Using SIESTA 5.4.2 and vdW-DF-C09, we calculated the minimum direct gaps for 10 crystals of four elements, and the table shows the results. The structures themselves were not relaxed in these calculations. That step had been done earlier with PBEsol. Unlike the other properties, the mean atomic mass needs no calculation beyond simple arithmetic, since it comes straight from the formula.

\begin{tabular}{lrr}
\hline
crystal & minimum direct gap (eV) & mean atomic mass (u) \\
\hline
Sr2TaGaO6 (I4/m) & 4.11 & 52 \\
Sr2ZrHfO6 (Amm2) & 3.83 & 54 \\
Sr2ZrHfO6 (Pmm2) & 3.77 & 54 \\
Rb2ScInF6 (Fm-3m) & 3.75 & 44 \\
La2ScGaO6 (Fm-3m) & 3.13 & 49 \\
CaPbSb4O12 (P-31m) & 2.81 & 51 \\
Na2ScInF6 (Fm-3m) & 2.58 & 32 \\
KLi3H8N4 (I-4) & 2.37 & 8 \\
LuAgAs4O12 (P-1) & 0.76 & 43 \\
K2CaTiO4 (Pmm2) & 0.72 & 29 \\
\hline
\end{tabular}

There is a clear tendency here for a larger minimum direct gap to come with a higher mean atomic mass. The trend does not hold for Rb2ScInF6 and CaPbSb4O12. With 3.75 eV against 2.81 eV, Rb2ScInF6 is the one whose minimum direct gap is larger, but its mean atomic mass is lower (44 u against 51 u). Sr2TaGaO6 has the largest minimum direct gap in the table, at 4.11 eV, and K2CaTiO4 the smallest, at 0.72 eV. On average, the minimum direct gap is 3.90 eV for the 3 crystals that contain strontium and 2.30 eV for the others.